Calculated with r2SCAN in the unnamed plane-wave code, the defect formation energy, outward shift of the neighbours and density of states near the Fermi level of 11 point defects in crystals that contain molybdenum are collected in the table below.

```
crystal      crystal structure                                                                  defect  defect formation energy (eV)  mean outward shift of neighbours (Å)  DOS within 0.4 eV of the Fermi level (states/eV per atom)
Ta4WMo5                 P4/mmm                              Mo vacancy (site 1 of 3), cell of 39 atoms                         3.562                                   0.0                                                      0.640
Al2Mo                   P4/mmm  Al vacancy, +0.75% biaxial strain in the (001) plane, cell of 47 atoms                         3.458                                   0.0                                                      0.465
AlMoB                     Cmcm                                            Mo vacancy, cell of 29 atoms                         2.871                                   0.0                                                      0.274
Al10WMo                   P312                              Al vacancy (site 5 of 5), cell of 35 atoms                         2.249                                   0.0                                                      0.252
MoO3                 ReO3 type                                             O vacancy, cell of 31 atoms                         1.790                                   0.1                                                      0.153
CrMo3C2N2                P-6m2                                             C vacancy, cell of 31 atoms                         1.639                                   0.0                                                      0.464
TiMo7N8                   P3m1                              Mo vacancy (site 1 of 3), cell of 31 atoms                         1.173                                   0.0                                                      0.414
ZrTi3Mo4Si8                 C2                      Ti-on-Mo antisite (next to 6 Si), cell of 32 atoms                        −0.491                                   0.1                                                      0.584
Pd4Mo                     R-3m                                     Pd-on-Mo antisite, cell of 35 atoms                        −0.636                                   0.0                                                      1.070
TaMoN2                     P-6                              Mo vacancy (site 2 of 3), cell of 35 atoms                        −1.080                                   0.1                                                      0.328
Sr2AlMoO6                Fm-3m                                     Al-on-Mo antisite, cell of 40 atoms                        −2.956                                   0.0                                                      0.176
```

The density of states near the Fermi level ranges from 0.153 states/eV per atom for the O vacancy in MoO3 to 1.070 states/eV per atom for the Pd-on-Mo antisite in Pd4Mo. The density of states near the Fermi level and the outward shift of the neighbours vary here without an evident connection. Of the crystals listed, 4 contain aluminium. Their mean density of states near the Fermi level is 0.292 states/eV per atom, while that of the others is 0.522 states/eV per atom.

All defects are neutral, with energies given for atoms exchanged with the pure elements.